**Calculated density of states near the Fermi level and work function of films that contain titanium**

Listed below are 6 films that contain titanium with their density of states near the Fermi level and work function, as obtained from BLYP calculations in SIESTA 5.4.2. The crystal structures were relaxed beforehand with PBE.

\begin{tabular}{lrrrr}
\hline
crystal & crystal structure & film & DOS within 0.2 eV of the Fermi level (states/eV per atom) & work function (eV) \\
\hline
TiSi2(001) & Cmcm & 8.9 Å & 0.37 & 3.966 \\
TiNiSiGe(100) & Pmn2\_1 & 5.8 Å & 0.77 & 3.925 \\
TiVSi4(010) & Amm2 & 5.2 Å & 0.75 & 3.894 \\
TiCu(11-20) & WC type & 4.1 Å & 1.32 & 2.953 \\
HfTiN(100) & Pmn2\_1 & 7.9 Å & 0.84 & 2.385 \\
YTiSi(100) & P4/nmm & 4.0 Å & 0.87 & 1.988 \\
\hline
\end{tabular}

Where the density of states near the Fermi level is higher, the work function is mostly smaller. An exception is TiNiSiGe(100): its density of states near the Fermi level is higher than that of TiVSi4(010) (0.77 states/eV per atom against 0.75 states/eV per atom), but its work function is larger (3.925 eV against 3.894 eV).